Calculated maximum zone-centre phonon frequency without LO shift and lattice parameter a of crystals of space group Pmmm that contain carbon

Listed here are 10 crystals of space group Pmmm that contain carbon together with their maximum zone-centre phonon frequency without LO shift and lattice parameter a. All values were obtained from SevenNet-l3i5 calculations carried out in SevenNet 0.13.0.

<table>
<tr><th>crystal</th><th>max. phonon at Γ, no LO shift (cm⁻¹)</th><th>a (Å)</th></tr>
<tr><td>Zr2TiVC4</td><td>717.90</td><td>3.20</td></tr>
<tr><td>Cd3CS</td><td>653.17</td><td>3.87</td></tr>
<tr><td>Cu3SeC</td><td>634.23</td><td>2.74</td></tr>
<tr><td>Cd3SeC</td><td>619.70</td><td>3.88</td></tr>
<tr><td>Hf4CN3</td><td>606.34</td><td>3.23</td></tr>
<tr><td>Cd3TeC</td><td>573.72</td><td>3.78</td></tr>
<tr><td>Zr3Ti3In2C2</td><td>545.52</td><td>4.23</td></tr>
<tr><td>In2Pt10SeC</td><td>264.55</td><td>3.98</td></tr>
<tr><td>In2Pt10CS</td><td>263.68</td><td>3.98</td></tr>
<tr><td>In2Pt10TeC</td><td>228.03</td><td>4.03</td></tr>
</table>

Among these crystals, Zr3Ti3In2C2 shows the largest lattice parameter a (4.23 Å), while Cu3SeC shows the smallest (2.74 Å). There is a general tendency for the lattice parameter a to be smaller when the maximum zone-centre phonon frequency without LO shift is higher. Compared with Hf4CN3, Cd3CS has a higher maximum zone-centre phonon frequency without LO shift (653.17 cm⁻¹ versus 606.34 cm⁻¹) but a larger lattice parameter a (3.87 Å versus 3.23 Å), contrary to the general pattern. Cd3SeC likewise departs from the trend. Its maximum zone-centre phonon frequency without LO shift (619.70 cm⁻¹) is higher than that of Cd3TeC (573.72 cm⁻¹), while its lattice parameter a, at 3.88 Å, is larger than the 3.78 Å of Cd3TeC.